The numbers below are calculated, not measured: mean nearest-neighbour distance and formation energy for 15 crystals that contain palladium, obtained with LDA in the unnamed code. Keep in mind that the mean atomic mass comes from the formula, not from the calculations.

| crystal | structure | mean atomic mass (u) | mean nearest-neighbour distance (Å) | formation energy (eV/atom) |
|---|---|---|---|---|
| PdC6 | P6/mmm | 25.5 | 1.56 | 0.347 |
| Co3PdSi8 | Cmmm | 42.3 | 2.28 | -0.550 |
| NiPdSi2 | P2_1/m | 55.3 | 2.31 | -0.604 |
| FeCoPdPtB4 | Pm | 57.4 | 1.96 | -0.263 |
| CoPdSi | P-62m | 64.5 | 2.30 | -0.577 |
| NiCu7Ag2Pd2 | Pmm2 | 77.7 | 2.55 | 0.008 |
| Pd2Si | P-62m | 80.3 | 2.43 | -0.768 |
| PdAs2 | C2/c | 85.4 | 2.41 | -0.289 |
| PdPtSi2 | Pmc2_1 | 89.4 | 2.41 | -0.691 |
| Pd3PtSi2Ge2 | Cm | 89.5 | 2.43 | -0.590 |
| ScPdSn | half-Heusler | 90.0 | 2.71 | -0.880 |
| ZnPd3 | P6_3/mmc | 96.2 | 2.68 | -0.299 |
| NiPdPt2Si2 | R-3m | 101.9 | 2.39 | -0.392 |
| HgPd3 | P6_3/mmc | 130.0 | 2.75 | -0.156 |
| Cu3Au4PdSn4 | C2/m | 130.0 | 2.66 | -0.177 |

Mean atomic mass and mean nearest-neighbour distance broadly move in the same direction in this set: a higher mean atomic mass tends to come with a larger mean nearest-neighbour distance. Compare NiPdPt2Si2 with NiCu7Ag2Pd2. Although NiPdPt2Si2 has the higher mean atomic mass, 101.9 u against 77.7 u, its mean nearest-neighbour distance of 2.39 Å is smaller than that of NiCu7Ag2Pd2, 2.55 Å. The largest mean nearest-neighbour distance in the table belongs to HgPd3 (2.75 Å). The smallest belongs to PdC6 (1.56 Å).